Sheets that contain carbon: layer spacing, energy above the bulk, mean nearest-neighbour distance and band gap

For 6 sheets that contain carbon I ran rev-vdW-DF2 calculations in Quantum ESPRESSO. The table gives the resulting layer spacing, energy above the bulk, mean nearest-neighbour distance and band gap.

| crystal | form | layer spacing (Å) | energy above the bulk (J/m²) | mean nearest-neighbour distance (Å) | band gap (eV) |
|---|---|---|---|---|---|
| B2TeC | 2 layers | 6.33 | 0.6 | 1.80 | 0.0 |
| GePbTeC | 2 layers | 9.11 | 0.5 | 2.29 | 0.0 |
| SiC | 2 layers | 3.35 | 0.5 | 1.79 | 2.0 |
| GeC | 4 layers | 3.61 | 0.3 | 1.86 | 0.6 |
| YCI | 2 layers | 10.44 | 0.3 | 2.25 | 0.0 |
| GaCCl | 2 layers | 9.78 | 0.3 | 2.02 | 0.0 |

A larger mean nearest-neighbour distance tends to go with a larger layer spacing, though not in every case. GePbTeC and YCI go against this. GePbTeC has the larger mean nearest-neighbour distance (2.29 Å against 2.25 Å), yet its layer spacing is smaller: 9.11 Å against 10.44 Å. Of all entries, GePbTeC has the largest mean nearest-neighbour distance (2.29 Å) and SiC the smallest (1.79 Å).